## Crystals of space group I-4m2: density, mean nearest-neighbour distance and density of states near the Fermi level

Below you will find 14 crystals of space group I-4m2. Their density, mean nearest-neighbour distance and density of states near the Fermi level were computed with PBE in VASP.

```
crystal   density (g/cm³)  mean nearest-neighbour distance (Å)  DOS within 0.2 eV of the Fermi level (states/eV per atom)
WSiO4               6.941                                1.831                                                      0.482
TiWO4               7.272                                1.970                                                      0.334
NbWO4               8.197                                2.005                                                      0.248
CdCu2O3             6.236                                2.029                                                      0.423
Ga3BiN2             7.018                                2.183                                                      0.325
Hf4CN2             13.107                                2.242                                                      0.576
Ge2Sn3C             5.672                                2.493                                                      0.183
TaSi               10.250                                2.539                                                      0.522
Ge4Sn               5.171                                2.562                                                      0.065
TaAlAgRu           10.800                                2.714                                                      0.975
Ge3SnPb2            6.438                                2.747                                                      0.157
TiAgRu2             9.901                                2.750                                                      1.119
TiGa2Ag             7.321                                2.763                                                      0.744
SnSb                6.850                                3.129                                                      0.535
```

On the whole, a higher density goes with a higher density of states near the Fermi level in this table. Expect some exceptions. Compare NbWO4 with SnSb: NbWO4 has a higher density (8.197 g/cm³ versus 6.850 g/cm³), and still its density of states near the Fermi level of 0.248 states/eV per atom is lower than the 0.535 states/eV per atom of SnSb.